The table lists the calculated minimum optical phonon frequency, maximum zone-centre phonon frequency without LO shift and mean nearest-neighbour distance of 19 crystals that contain boron, obtained with PET-MAD-S 1.6 in UPET 0.3.1.

| crystal | min. optical phonon at Γ (cm⁻¹) | max. phonon at Γ, no LO shift (cm⁻¹) | mean nearest-neighbour distance (Å) |
|---|---|---|---|
| ThMoB4 (Cmmm) | 117.8 | 859.4 | 2.04 |
| Sc3InB (Pm-3m) | 119.4 | 464.8 | 2.54 |
| SnBN2Cl (I-4m2) | 152.4 | 1592.2 | 1.79 |
| AlAuRu3B7 (Pm) | 54.2 | 775.7 | 1.97 |
| Al3B3PN5 (P3m1) | 52.5 | 1191.8 | 1.70 |
| ZrTaB2 (R-3m) | 167.6 | 562.0 | 2.35 |
| ScAl3B2N6 (Cm) | -60.4 | 1287.5 | 1.67 |
| VGe2B (R3m) | 40.3 | 481.6 | 2.29 |
| Tl2MoB2 (Imm2) | 20.1 | 816.2 | 2.12 |
| CuAgB2H8 (P3m1) | -749.3 | 2474.9 | 1.33 |
| B2PN (P-4m2) | 432.3 | 932.4 | 1.74 |
| Al2BAsP2 (P3m1) | 101.8 | 690.0 | 2.19 |
| Al4InBN6 (P3m1) | 75.7 | 1149.6 | 1.83 |
| WMoB4 (R3m) | 154.6 | 877.3 | 1.94 |
| GaB6Sb2As5 (R3m) | 49.1 | 683.9 | 2.11 |
| InBSb2 (P3m1) | 46.9 | 539.8 | 2.43 |
| Al3B5As4N4 (Cm) | 37.3 | 1474.6 | 1.77 |
| ScAl3B2N6 (P3m1) | -74.5 | 1141.7 | 1.74 |
| GaBSbP (P3m1) | 84.4 | 673.6 | 2.15 |

Sc3InB has the largest mean nearest-neighbour distance in the table, at 2.54 Å, and CuAgB2H8 the smallest, at 1.33 Å. In most cases the mean nearest-neighbour distance is smaller where the maximum zone-centre phonon frequency without LO shift is higher. Although the maximum zone-centre phonon frequency without LO shift of SnBN2Cl is higher than that of Al3B3PN5 (1592.2 cm⁻¹ against 1191.8 cm⁻¹), its mean nearest-neighbour distance is larger (1.79 Å against 1.70 Å). Al4InBN6 and B2PN also depart from the tendency: Al4InBN6 has the higher maximum zone-centre phonon frequency without LO shift (1149.6 cm⁻¹ against 932.4 cm⁻¹), yet its mean nearest-neighbour distance is larger (1.83 Å against 1.74 Å). Any negative entry in the phonon frequency table stands for an imaginary frequency and marks the structure as not stable in this form.